Listed below are 10 crystals of three elements with their formation energy and density of states near the Fermi level. All values were computed with PBE using VASP 6.6.1.

```
crystal    structure  formation energy (eV/atom)  DOS within 0.2 eV of the Fermi level (states/eV per atom)
Nb2W2Mo         C2/m                      −0.074                                                        0.5
Hf2SiC          Pmmn                      −0.665                                                        0.3
Cu3SbSe4       I-42m                      −0.188                                                        0.4
Mg3Al2Pd3       Pmm2                      −0.483                                                        0.3
ScAlAs2         R-3m                      −0.705                                                        0.2
FeHI        P6_3/mmc                       0.279                                                        1.1
HfGaRh         P-62m                      −0.813                                                        0.6
CuPt2Mo2        I4mm                      −0.171                                                        0.6
Ag6SnBi         Pmm2                       0.012                                                        0.3
CaPI            Fmmm                      −0.790                                                        0.7
```

Within this set, the density of states near the Fermi level does not follow the formation energy in any recognizable way. Of all entries, FeHI has the highest density of states near the Fermi level, at 1.1 states/eV per atom. ScAlAs2 has the lowest, at 0.2 states/eV per atom.